The table below collects the volume per atom and formation energy of 10 crystals that contain sulfur, all of which were calculated at the r2SCAN+rVV10 level with the unnamed plane-wave code.

| crystal | volume per atom (Å³) | formation energy (eV/atom) |
|---|---|---|
| WS3 (P4/nmm) | 28.89 | -0.17 |
| GeSb2Te2S2 (I-4m2) | 27.72 | -0.02 |
| Sn2PbSe2S (P3m1) | 26.61 | -0.53 |
| SnPb2SeS2 (I4mm) | 26.57 | -0.62 |
| SnPbSeS (R3m) | 26.56 | -0.58 |
| Hf2SeS3 (P-3m1) | 23.16 | -1.80 |
| Ge2SeS (Pmc2_1) | 22.39 | -0.27 |
| Hf3MoS8 (P-3m1) | 21.19 | -1.55 |
| NbMoS4 (C2/m) | 18.85 | -1.17 |
| Sb4TeSO4 (Cmmm) | 17.24 | -0.87 |

- The volume per atom spans the range from 17.24 Å³ for Sb4TeSO4 to 28.89 Å³ for WS3.
- The data suggest that the formation energy is generally higher in crystals whose volume per atom is larger.
- A counterexample is provided by SnPb2SeS2, whose volume per atom is larger than that of Ge2SeS (26.57 Å³ against 22.39 Å³) while its formation energy is lower (-0.62 eV/atom against -0.27 eV/atom).
- Another case runs against the tendency. Although the volume per atom of Hf2SeS3 (23.16 Å³) is larger than that of Sb4TeSO4 (17.24 Å³), its formation energy, at -1.80 eV/atom, is lower than the -0.87 eV/atom found for Sb4TeSO4.
- For the 3 crystals that contain lead, the mean volume per atom comes to 26.58 Å³, and for the remaining crystals to 22.78 Å³.